Table of maximum shift of a host atom, defect formation energy and outward shift of the neighbours for titanium vacancies in crystals that contain nickel

The table below lists the maximum shift of a host atom, defect formation energy and outward shift of the neighbours of 6 titanium vacancies in crystals that contain nickel, all calculated with MACE-MPA-0 in MACE.

```
crystal      crystal structure                                                            defect  max. shift of a host atom (Å)  defect formation energy (eV)  mean outward shift of neighbours (Å)
HfTi3Ni4Si4              P-43m                                      Ti vacancy, cell of 23 atoms                          0.043                          3.33                                  0.02
TiAlNi2                Heusler                                      Ti vacancy, cell of 31 atoms                          0.057                          2.51                                  0.02
Ti4Ni3IrSi4                 Pm        Ti vacancy (next to 2 Ir, 4 Ni and 5 Si), cell of 23 atoms                          0.113                          3.39                                 -0.03
TiNiSi4                   R-3m                                      Ti vacancy, cell of 23 atoms                          0.126                          2.51                                 -0.07
Ti2NiPtSi2              Pmc2_1  Ti vacancy (next to 4 Ni, 2 Pt, 5 Si and 4 Ti), cell of 23 atoms                          0.145                          2.92                                 -0.03
TiCoNiSi6                 P3m1                                      Ti vacancy, cell of 35 atoms                          0.219                          2.80                                 -0.08
```

Crystals with a larger maximum shift of a host atom mostly show a smaller outward shift of the neighbours, although not every pair need follow this. The trend does not hold for the Ti vacancy in Ti2NiPtSi2 and the Ti vacancy in TiNiSi4. Although the maximum shift of a host atom of the Ti vacancy in Ti2NiPtSi2 is larger (0.145 Å versus 0.126 Å), its outward shift of the neighbours (-0.03 Å) is larger than that of the Ti vacancy in TiNiSi4 (-0.07 Å).

Each defect is neutral, and its energy is defined for atoms exchanged with the pure elements.